## Calculated density and volume per atom for crystals of space group P4_2/mmc

The table lists the density and volume per atom of 8 crystals of space group P4_2/mmc, calculated with PBE in the unnamed code. The mean atomic mass is derived from the formula alone.

| crystal | mean atomic mass (u) | density (g/cm³) | volume per atom (Å³) |
|---|---|---|---|
| Si2Se | 45.0 | 2.226 | 33.61 |
| Ca2ScC | 34.3 | 1.786 | 31.88 |
| Ge | 72.6 | 4.301 | 28.04 |
| PtS2 | 86.4 | 6.354 | 22.58 |
| Si | 28.1 | 2.191 | 21.29 |
| NaPS | 28.7 | 2.360 | 20.18 |
| Al2O | 23.3 | 2.150 | 18.01 |
| BC2 | 11.6 | 2.484 | 7.76 |

In most cases, a crystal with a larger volume per atom also has a higher mean atomic mass. Si2Se runs against this: its volume per atom is larger than that of PtS2 (33.61 Å³ against 22.58 Å³), yet its mean atomic mass is lower (45.0 u against 86.4 u).